Density and minimum direct gap of crystals of space group F-43m

Each row is one of 9 crystals of space group F-43m, with its density and minimum direct gap as calculated with r2SCAN in VASP 6.6.1.

```
crystal     density (g/cm³)  minimum direct gap (eV)
Hf5SiN8                10.0                     1.58
BaNaHfBiO6              7.5                     1.98
KLaHfTiO6               6.5                     2.86
NaLaHfTiO6              6.4                     2.91
LiLaHfTiO6              6.2                     2.92
NaHfNbPbO6              7.5                     3.07
Mg4ZrSnO8               4.6                     3.31
BaCaZrHfO6              6.4                     3.98
CsNaYTlCl6              3.7                     4.87
```

Nothing in the table has a density above that of Hf5SiN8, 10.0 g/cm³, or below that of CsNaYTlCl6, 3.7 g/cm³. Broadly, crystals with a higher density have a smaller minimum direct gap, though not every pair follows this.

One exception is NaHfNbPbO6 against NaLaHfTiO6: NaHfNbPbO6 has the higher density (7.5 g/cm³ against 6.4 g/cm³), yet its minimum direct gap is larger, 3.07 eV against 2.91 eV. Swap one element for the next one down its group, keep the rest, and the density increases at every step: LiLaHfTiO6 6.2 g/cm³, NaLaHfTiO6 6.4 g/cm³, KLaHfTiO6 6.5 g/cm³.